Table 1 gives calculated values of band gaps for 11 crystals that contain indium. The calculations used LDA and were run in SIESTA 5.4.2. Before these calculations, all structures had been relaxed with PBE. The column of mean atomic masses is derived from the formulas, not from the calculations.

```json
[
  {"crystal": "AlIn2As3 (I-4m2)", "mean atomic mass (u)": 80.23, "band gap (eV)": 0.000},
  {"crystal": "KInPd (half-Heusler)", "mean atomic mass (u)": 86.78, "band gap (eV)": 0.000},
  {"crystal": "In3Ni2 (P-3m1)", "mean atomic mass (u)": 92.37, "band gap (eV)": 0.000},
  {"crystal": "In4Co5NiAgPd (Pmm2)", "mean atomic mass (u)": 85.58, "band gap (eV)": 0.000},
  {"crystal": "AlIn3As2P2 (Pmm2)", "mean atomic mass (u)": 72.90, "band gap (eV)": 0.288},
  {"crystal": "AlGaInN3 (P3m1)", "mean atomic mass (u)": 42.26, "band gap (eV)": 0.843},
  {"crystal": "Al2Ga3In3N8 (Cm)", "mean atomic mass (u)": 44.98, "band gap (eV)": 0.845},
  {"crystal": "AlIn2N3 (Cmc2_1)", "mean atomic mass (u)": 49.77, "band gap (eV)": 0.985},
  {"crystal": "InAlN2 (Pmn2_1)", "mean atomic mass (u)": 42.45, "band gap (eV)": 1.125},
  {"crystal": "Al4InAs2P3 (R3m)", "mean atomic mass (u)": 46.55, "band gap (eV)": 1.251},
  {"crystal": "GaInO3 (Pna2_1)", "mean atomic mass (u)": 46.51, "band gap (eV)": 1.292}
]
```

- The 4 crystals that contain nitrogen have a mean band gap of 0.950 eV. The remaining crystals average 0.404 eV.
- In most cases, a larger band gap goes with a lower mean atomic mass.
- A counterexample is found in Al4InAs2P3 and AlGaInN3. With 1.251 eV against 0.843 eV, Al4InAs2P3 has the larger band gap. With 46.55 u against 42.26 u, its mean atomic mass is still higher than that of AlGaInN3.